# Crystals that contain indium: mean nearest-neighbour distance and density

For 13 crystals that contain indium I calculated the mean nearest-neighbour distance and density with PET-OMAD-S, using UPET, and collected the results in the table below. The mean atomic mass is listed for reference. It is fixed by the composition, not computed.

| crystal | structure | mean nearest-neighbour distance (Å) | density (g/cm³) | mean atomic mass (u) |
|---|---|---|---|---|
| Na3InSe2 | Pmmm | 2.7680 | 3.0 | 57.0 |
| Al3InAs2P2 | Pmm2 | 2.4242 | 3.7 | 50.9 |
| AlIn2BP4 | Cm | 2.2185 | 4.0 | 48.9 |
| Al2GaIn3AsP5 | Cm | 2.4189 | 4.2 | 58.2 |
| AlIn2SbAs2 | P3m1 | 2.5827 | 5.2 | 88.0 |
| AlIn5Sb4As2 | Cm | 2.6615 | 5.5 | 103.2 |
| AlGaInBiSb4 | I-4 | 2.7392 | 5.6 | 113.4 |
| AlGa4InN6 | Cm | 1.9428 | 5.9 | 42.1 |
| YScInN3 | Cmcm | 2.2425 | 6.3 | 48.5 |
| AlIn5N6 | P3m1 | 2.0863 | 6.5 | 57.1 |
| In6Sb2As3P | Cm | 2.7316 | 6.7 | 99.0 |
| InCuW2O8 | C2/c | 1.8961 | 8.1 | 56.2 |
| In4Cu7Pd | P-3m1 | 2.6178 | 9.5 | 84.2 |

Looking down the columns, crystals with a higher mean atomic mass usually also show a larger mean nearest-neighbour distance. For AlIn2SbAs2 and Na3InSe2, the mean atomic mass is 88.0 u and 57.0 u, and the mean nearest-neighbour distance is 2.5827 Å and 2.7680 Å. Here the crystal with the higher mean atomic mass has the smaller mean nearest-neighbour distance, against the tendency. A word of caution: this kind of calculation says nothing about whether each crystal can actually be made, and some are known only on paper.